The table summarizes the ionisation energy, electron affinity and band gap computed for 10 films that contain magnesium, using the PBE method as implemented in SIESTA. Prior to these calculations, all structures were relaxed with PBEsol.

```json
[
  {"crystal": "MgTa2O6(001)", "crystal structure": "P4_2/mnm", "film": "9.2 Å", "ionisation energy (eV)": 7.413, "electron affinity (eV)": 4.80, "band gap (eV)": 2.614},
  {"crystal": "MgGeO3(001)", "crystal structure": "C2/c", "film": "10.2 Å", "ionisation energy (eV)": 6.152, "electron affinity (eV)": 3.55, "band gap (eV)": 2.599},
  {"crystal": "MgTiO3(0001)", "crystal structure": "–", "film": "9 Å, Mg at the surface", "ionisation energy (eV)": 5.885, "electron affinity (eV)": 2.21, "band gap (eV)": 3.675},
  {"crystal": "MgHgTeSe(11-20)", "crystal structure": "R3m", "film": "4.4 Å", "ionisation energy (eV)": 5.589, "electron affinity (eV)": 3.40, "band gap (eV)": 2.186},
  {"crystal": "MgCd3Te2S2(11-20)", "crystal structure": "R3m", "film": "6.5 Å", "ionisation energy (eV)": 5.521, "electron affinity (eV)": 3.61, "band gap (eV)": 1.912},
  {"crystal": "MgAlInO4(11-20)", "crystal structure": "R3m", "film": "4.9 Å", "ionisation energy (eV)": 5.486, "electron affinity (eV)": 3.75, "band gap (eV)": 1.735},
  {"crystal": "Mg2ZnCdO4(110)", "crystal structure": "P4mm", "film": "4.4 Å", "ionisation energy (eV)": 4.865, "electron affinity (eV)": 3.25, "band gap (eV)": 1.618},
  {"crystal": "MgO(110)", "crystal structure": "rock salt", "film": "6.0 Å", "ionisation energy (eV)": 4.429, "electron affinity (eV)": 2.41, "band gap (eV)": 2.021},
  {"crystal": "Mg2ZnSnO4(110)", "crystal structure": "I4mm", "film": "10.9 Å", "ionisation energy (eV)": 4.330, "electron affinity (eV)": 2.59, "band gap (eV)": 1.740},
  {"crystal": "Sr2MgB2S6(100)", "crystal structure": "C2/m", "film": "9.7 Å", "ionisation energy (eV)": 4.016, "electron affinity (eV)": 2.41, "band gap (eV)": 1.604}
]
```

A larger band gap is generally accompanied by a higher ionisation energy, although the trend is not strict. An exception is provided by MgO(110) and MgAlInO4(11-20): MgO(110) has the larger band gap (2.021 eV against 1.735 eV), yet its ionisation energy is lower (4.429 eV against 5.486 eV). The highest ionisation energy is found for MgTa2O6(001) (7.413 eV), the lowest for Sr2MgB2S6(100) (4.016 eV).